Computed volume per atom and density of selected crystals of space group R32

For 13 crystals of space group R32, the volume per atom and density given below were obtained from PBE calculations performed in VASP 6.6.1. Mean atomic masses were determined from the formulas and are not computed results. Calculated volumes at the PBE level are usually slightly larger than measured, and the densities are accordingly slightly too low.

<table>
<tr><th>crystal</th><th>mean atomic mass (u)</th><th>volume per atom (Å³)</th><th>density (g/cm³)</th></tr>
<tr><td>Be</td><td>9.0</td><td>8.2</td><td>1.82</td></tr>
<tr><td>B3C2</td><td>11.3</td><td>6.2</td><td>3.01</td></tr>
<tr><td>SiC5</td><td>14.7</td><td>12.5</td><td>1.96</td></tr>
<tr><td>Si3N2</td><td>22.5</td><td>13.3</td><td>2.81</td></tr>
<tr><td>Ca2Si3N3</td><td>25.8</td><td>15.0</td><td>2.85</td></tr>
<tr><td>Mg5Te</td><td>41.5</td><td>23.8</td><td>2.90</td></tr>
<tr><td>As3O2</td><td>51.4</td><td>15.6</td><td>5.48</td></tr>
<tr><td>AuB3</td><td>57.4</td><td>10.1</td><td>9.44</td></tr>
<tr><td>Ge</td><td>72.6</td><td>23.4</td><td>5.15</td></tr>
<tr><td>Au2SiSbN3</td><td>83.7</td><td>23.0</td><td>6.04</td></tr>
<tr><td>CsPbCl3</td><td>89.3</td><td>37.8</td><td>3.93</td></tr>
<tr><td>Sb</td><td>121.8</td><td>34.2</td><td>5.92</td></tr>
<tr><td>Hg3P2</td><td>132.7</td><td>31.7</td><td>6.95</td></tr>
</table>

For the majority of entries, a higher mean atomic mass is accompanied by a larger volume per atom. AuB3 and Ca2Si3N3 depart from this tendency. AuB3 has the higher mean atomic mass (57.4 u against 25.8 u), yet its volume per atom (10.1 Å³) is smaller than that of Ca2Si3N3 (15.0 Å³). The volume per atom of CsPbCl3, 37.8 Å³, is the largest volume per atom in the set. At the other end lies B3C2, with 6.2 Å³.